The table lists the lattice parameter a, minimum optical phonon frequency and band gap of 6 crystals of space group Cmmm that contain fluorine, calculated with PBEsol in SIESTA.

| crystal | a (Å) | min. optical phonon at Γ (cm⁻¹) | band gap (eV) |
|---|---|---|---|
| Y2PF3 | 7.9021 | -42.5 | 0.762 |
| Na2YTe2F | 8.2802 | 25.9 | 0.785 |
| Na2YSe2F | 7.5594 | 49.4 | 1.161 |
| MgZnF4 | 6.6149 | 53.9 | 5.037 |
| ZnCuF4 | 6.5576 | 58.4 | 0.000 |
| Na2YS2F | 7.1644 | 74.2 | 1.329 |

In most pairs of crystals, the one whose minimum optical phonon frequency is higher has the smaller lattice parameter a. Na2YTe2F has a higher minimum optical phonon frequency than Y2PF3 (25.9 cm⁻¹ against -42.5 cm⁻¹), yet its lattice parameter a is larger, at 8.2802 Å against 7.9021 Å. Replacing one element by the heavier members of its group raises the lattice parameter a at every step: Na2YS2F 7.1644 Å, Na2YSe2F 7.5594 Å, Na2YTe2F 8.2802 Å.

A negative entry in the phonon table stands for an imaginary frequency. Such a frequency means that the structure, in this form, is not stable.